### Minimum optical phonon frequency, bulk modulus, transverse speed of sound and volume per atom of selected crystals that contain bismuth

The table lists the minimum optical phonon frequency, bulk modulus, transverse speed of sound and volume per atom of 13 crystals that contain bismuth, calculated at the PET-OMAD-S level with UPET 0.3.1.

<table>
<tr><th>crystal</th><th>structure</th><th>min. optical phonon at Γ (cm⁻¹)</th><th>bulk modulus (GPa)</th><th>transverse speed of sound (km/s)</th><th>volume per atom (Å³)</th></tr>
<tr><td>Ca3Bi2</td><td>P-3m1</td><td>58.2</td><td>31.8</td><td>1.58</td><td>33.781</td></tr>
<tr><td>In5Bi2AsP2</td><td>Cm</td><td>28.1</td><td>46.8</td><td>1.79</td><td>30.335</td></tr>
<tr><td>Bi3SbTe3Se3</td><td>Cm</td><td>33.2</td><td>30.5</td><td>1.52</td><td>30.314</td></tr>
<tr><td>CaSnBi2</td><td>P4/mmm</td><td>55.4</td><td>46.5</td><td>1.29</td><td>28.481</td></tr>
<tr><td>LuYBiAs</td><td>R3m</td><td>85.0</td><td>60.9</td><td>1.81</td><td>26.294</td></tr>
<tr><td>LaAuBiSb</td><td>Pmm2</td><td>28.6</td><td>66.6</td><td>1.57</td><td>26.109</td></tr>
<tr><td>Ga3BiP2</td><td>I-4m2</td><td>54.3</td><td>61.7</td><td>2.30</td><td>23.427</td></tr>
<tr><td>LuScPt2Bi2</td><td>R3m</td><td>57.7</td><td>99.6</td><td>1.91</td><td>23.073</td></tr>
<tr><td>Ca3BiN</td><td>Pm-3m</td><td>100.4</td><td>58.7</td><td>3.20</td><td>22.727</td></tr>
<tr><td>TaNb3Bi4</td><td>Pmm2</td><td>35.8</td><td>113.8</td><td>1.88</td><td>22.435</td></tr>
<tr><td>PdBiSe</td><td>P2_13</td><td>47.1</td><td>89.2</td><td>1.75</td><td>22.046</td></tr>
<tr><td>NbZn2BiN4</td><td>Pm</td><td>72.0</td><td>131.0</td><td>2.64</td><td>13.071</td></tr>
<tr><td>BiPO4</td><td>I4_1/a</td><td>77.2</td><td>142.5</td><td>2.27</td><td>11.708</td></tr>
</table>

A higher bulk modulus is, for the most part, accompanied by a smaller volume per atom. This tendency is not without exceptions. Although LaAuBiSb has the higher bulk modulus (66.6 GPa against 58.7 GPa for Ca3BiN), its volume per atom of 26.109 Å³ is larger than that of Ca3BiN, 22.727 Å³. Among the crystals considered, Ca3Bi2 has the largest volume per atom (33.781 Å³), while BiPO4 has the smallest (11.708 Å³).

These results do not show that every crystal considered can be synthesised. Several of the structures are hypothetical.